Crystals of the Cu3Au type: calculated bulk modulus and lattice parameter a

The values below are bulk modulus and lattice parameter a of 9 crystals of the Cu3Au type, computed with PBE as implemented in VASP 6.6.1.

```
crystal  bulk modulus (GPa)  a (Å)
NbRh3                   254   3.89
Mn3Pt                   250   3.64
NiPt3                   233   3.88
Pt3Sn                   200   4.06
Ni3Sn                   164   3.73
Pd3Sn                   150   4.04
LaPd3                   109   4.23
Cd3Pd                    81   4.26
Li3Cd                    23   4.20
```

Of all entries, NbRh3 has the highest bulk modulus, 254 GPa, and Li3Cd the lowest, 23 GPa. Most crystals with a higher bulk modulus show a smaller lattice parameter a, although the pattern is not strict.

Compare NbRh3 and Ni3Sn: the bulk modulus is 254 GPa for NbRh3 and 164 GPa for Ni3Sn, yet the lattice parameter a of NbRh3, 3.89 Å, is larger than that of Ni3Sn, 3.73 Å. Down one group, with everything else unchanged, the bulk modulus changes direction along the way: Ni3Sn 164 GPa, Pd3Sn 150 GPa, Pt3Sn 200 GPa. A mean bulk modulus of 228 GPa holds for the 3 crystals that contain platinum, and a mean of 130 GPa for all others.